**Crystals of space group Im-3m that contain germanium, volumes per atom**

This table lists the volumes per atom of 14 crystals of space group Im-3m that contain germanium, which I calculated with PBE in VASP. The mean atomic mass is not a result of the calculations. It follows directly from each formula.

| crystal | mean atomic mass (u) | volume per atom (Å³) |
|---|---|---|
| Si3Ge | 39.22 | 17.0 |
| HfGe4 | 93.80 | 23.4 |
| Si6Ge | 34.45 | 24.8 |
| TiGe4 | 67.68 | 20.6 |
| PdGe3O4 | 48.54 | 11.9 |
| Zr7Ge | 88.90 | 21.8 |
| WGe4 | 94.87 | 20.9 |
| Ta4Ge | 159.29 | 20.9 |
| W4Ge | 161.60 | 18.9 |
| Ge4I | 83.48 | 29.1 |
| PdGe4 | 79.39 | 21.3 |
| Si4Ge | 36.99 | 18.9 |
| BeGe6F3 | 50.18 | 30.7 |
| Ge3Se5 | 76.59 | 20.7 |

The volume per atom ranges from 11.9 Å³ for PdGe3O4 up to 30.7 Å³ for BeGe6F3. The mean atomic mass and the volume per atom do not follow each other in any clear way here.